# Electron affinity and minimum direct gap of sheets that contain selenium

The table covers 9 sheets that contain selenium. Its columns give the electron affinity and minimum direct gap, as calculated with LAK in VASP 6.6.1. The geometries come from an earlier relaxation with r2SCAN+D3(BJ).

| crystal | form | electron affinity (eV) | minimum direct gap (eV) |
|---|---|---|---|
| ZrSn3Se8 | 2 layers | 5.6 | 0.90 |
| ZrPtSn2Se8 | 2 layers | 5.3 | 0.89 |
| ZrSeS | 2 layers | 5.2 | 1.08 |
| Sn2Se3S | single layer | 5.0 | 1.48 |
| ZrHf4Se10 | single layer | 4.9 | 1.09 |
| Sb2Te2Se | single layer | 4.1 | 0.94 |
| Sb4Te5Se | single layer | 4.0 | 1.00 |
| W2TeSe3 | 2 layers | 3.9 | 1.47 |
| GaSe | parallel, Se over Ga | 3.4 | 2.49 |

Most crystals with a larger minimum direct gap show a smaller electron affinity. Sn2Se3S goes against this tendency when set beside Sb4Te5Se. Its minimum direct gap is larger (1.48 eV against 1.00 eV). Its electron affinity is larger (5.0 eV against 4.0 eV). The minimum direct gap is almost equal for Sn2Se3S (1.48 eV) and W2TeSe3 (1.47 eV). The electron affinity is not: 5.0 eV against 3.9 eV. The minimum direct gap ranges from 0.89 eV for ZrPtSn2Se8 to 2.49 eV for GaSe.